**The density of states near the Fermi level, net spin moment per atom and degree of spin polarisation near the Fermi level of crystals that contain cobalt**

This table gives calculated values of the density of states near the Fermi level, net spin moment per atom and degree of spin polarisation near the Fermi level for 15 crystals that contain cobalt. The calculations were carried out with SCAN in VASP. All structures had first been relaxed using r2SCAN, and these calculations start from the relaxed geometries.

```
crystal     structure  DOS within 0.2 eV of the Fermi level (states/eV per atom)  net moment per atom (μB)  degree of spin polarisation (%)
CrCo2Ge       Heusler                                                        0.4                      1.00                               96
MnCo2Ge       Heusler                                                        0.3                      1.26                               79
InCo4Bi         P-6m2                                                        1.2                      0.93                               77
FeCo2Pb       Heusler                                                        0.2                      1.50                               76
CoPd3        P6_3/mmc                                                        1.0                      0.79                               75
ZnFeCo2       Heusler                                                        0.9                      1.39                               65
InFeCo2       Heusler                                                        0.8                      1.38                               54
V2CoNi2Si4       P3m1                                                        0.4                      0.16                               50
Co2ReGe       Heusler                                                        0.4                      1.22                               50
TiAl3Co3W        R-3m                                                        0.5                      0.58                               24
AlCo            P2_13                                                        0.8                      0.23                               18
CaCo2As2       I4/mmm                                                        0.4                      0.31                               18
Co5IrWMo         Amm2                                                        0.5                      0.48                               13
CoPdPtW          Pmmm                                                        1.0                      0.52                               10
HfCoIrSi2        Cmme                                                        0.3                      0.09                                3
```

The degree of spin polarisation near the Fermi level ranges from 3 % for HfCoIrSi2 to 96 % for CrCo2Ge. In general, the degree of spin polarisation near the Fermi level is higher where the net spin moment per atom is larger, with some exceptions. Not every pair follows this rule. With 1.39 μB against 1.00 μB, ZnFeCo2 has a larger net spin moment per atom than CrCo2Ge, but its degree of spin polarisation near the Fermi level is lower: 65 % compared with 96 %. The 3 crystals that contain tungsten have a mean degree of spin polarisation near the Fermi level of 16 %, compared with 55 % for the others.